Ionisation energy, band gap and electron affinity of films with (001) faces

For 14 films with (001) faces, the ionisation energy, band gap and electron affinity were calculated with PBEsol, using VASP, and the results are collected in the following table.

```
crystal          crystal structure                     film  ionisation energy (eV)  band gap (eV)  electron affinity (eV)
Li2HIO(001)                   Pnma                    6.5 Å                   6.011           4.01                    2.00
TaAlO4(001)                      –   10 Å, O at the surface                   6.824           2.97                    3.85
LiGaO2(001)               P4_12_12                    8.0 Å                   6.380           2.65                    3.73
YbH2(001)                     Pnma                    9.8 Å                   4.344           2.52                    1.82
TiO2(001)                     C2/m                    6.3 Å                   6.931           2.51                    4.42
Ba2SnO4(001)                I4/mmm                   19.9 Å                   3.800           2.51                    1.29
Y2O3(001)                  P-42_1c                    5.9 Å                   4.123           2.49                    1.63
YNbO4(001)                    P2_1                    5.3 Å                   3.618           2.38                    1.24
MnF2(001)                   rutile                    6.6 Å                   4.606           1.58                    3.02
Cs2AgAuCl4(001)                  –  11 Å, Au at the surface                   5.234           1.53                    3.70
In2O3(001)                    C2/c                    7.9 Å                   6.381           1.40                    4.98
Si(001)                    diamond         10.9 Å, H-capped                   4.988           1.08                    3.91
Sn(001)                    diamond          8.2 Å, H-capped                   4.969           0.93                    4.04
AgCl(001)                rock salt                   21.8 Å                   5.337           0.80                    4.54
```

- The ionisation energy ranges from 3.618 eV for YNbO4(001) to 6.931 eV for TiO2(001).
- The ionisation energy and the electron affinity rise together in most cases, though not in every pair of crystals.
- One departure concerns Li2HIO(001) and Sn(001). With an ionisation energy of 6.011 eV, Li2HIO(001) exceeds Sn(001) (4.969 eV), while its electron affinity, at 2.00 eV, is smaller than that of Sn(001), at 4.04 eV.